### Shear modulus and maximum zone-centre phonon frequency without LO shift computed for a set of crystals of three elements

Calculations with rVV10 in the unnamed plane-wave code gave the shear modulus and maximum zone-centre phonon frequency without LO shift of the 10 crystals of three elements listed here.

\begin{tabular}{lrrr}
\hline
crystal & structure & shear modulus (GPa) & max. phonon at Γ, no LO shift (cm⁻¹) \\
\hline
GeSnSe2 & Pmn2\_1 & 14.99 & 202 \\
CdGe2Br6 & P-3m1 & 9.72 & 204 \\
ScInTe3 & Cmc2\_1 & 12.92 & 217 \\
GaInSe2 & P6\_3mc & 14.62 & 250 \\
ZrNb3S8 & P-3m1 & 30.37 & 362 \\
NbRuS4 & P-6m2 & 22.16 & 381 \\
GeSnO2 & P4mm & 20.13 & 443 \\
W3Te5O & Cm & 22.29 & 468 \\
CuGeO2 & P4/nmm & 17.99 & 597 \\
WMoO6 & Pmn2\_1 & 48.49 & 1011 \\
\hline
\end{tabular}

A higher maximum zone-centre phonon frequency without LO shift generally went together with a higher shear modulus. CuGeO2 and ZrNb3S8 did not follow this tendency. CuGeO2 had the higher maximum zone-centre phonon frequency without LO shift of the two (597 cm⁻¹ against 362 cm⁻¹), but its shear modulus of 17.99 GPa was lower than the 30.37 GPa of ZrNb3S8.

Averaged over the 4 crystals that contain oxygen, the shear modulus was 27.23 GPa. For the remaining crystals the mean was 17.46 GPa. WMoO6 had the highest shear modulus in the table (48.49 GPa), and CdGe2Br6 had the lowest shear modulus (9.72 GPa).